A survey of single layers by calculated mean nearest-neighbour distance and band gap

In what follows, 10 single layers are compared by their mean nearest-neighbour distance and band gap, all calculated with r2SCAN in VASP.

\begin{tabular}{lrr}
\hline
crystal & mean nearest-neighbour distance (Å) & band gap (eV) \\
\hline
NbMoSeS3 & 2.44 & 0.000 \\
Mo3TeSe5 & 2.55 & 1.452 \\
WMo3Te2Se6 & 2.56 & 1.393 \\
TaSn2Se5S & 2.57 & 0.000 \\
NbWTe4 & 2.78 & 0.000 \\
KI & 3.50 & 4.797 \\
Ga2InSe2S & 2.43 & 2.255 \\
TaSeS & 2.51 & 0.000 \\
Ge2Sn2P2IBr & 2.60 & 1.300 \\
W3TeS5 & 2.44 & 1.759 \\
\hline
\end{tabular}

In this table the band gap and the mean nearest-neighbour distance show no clear relation.